**Computed lattice parameter a and formation energy across crystals with the rock-salt structure**

The table below lists the lattice parameter a and formation energy of 8 crystals with the rock-salt structure, calculated with LAK in VASP.

```
crystal  a (Å)  formation energy (eV/atom)
RbI      7.365                      −1.857
SrTe     6.786                      −1.908
SrSe     6.323                      −2.307
SrS      6.076                      −2.493
YP       5.732                      −1.813
KF       5.285                      −3.031
SrO      5.206                      −3.026
LiF      3.991                      −3.261
```

Formation energy ranges from −3.261 eV/atom for LiF up to −1.813 eV/atom for YP. Formation energy and lattice parameter a tend to rise together here, with some exceptions.

Against the tendency, YP shows a higher formation energy than SrTe (−1.813 eV/atom vs. −1.908 eV/atom), while its lattice parameter a is smaller (5.732 Å vs. 6.786 Å). The series SrO −3.026 eV/atom, SrS −2.493 eV/atom, SrSe −2.307 eV/atom, SrTe −1.908 eV/atom replaces one element by the next one down its group, and formation energy grows at each step.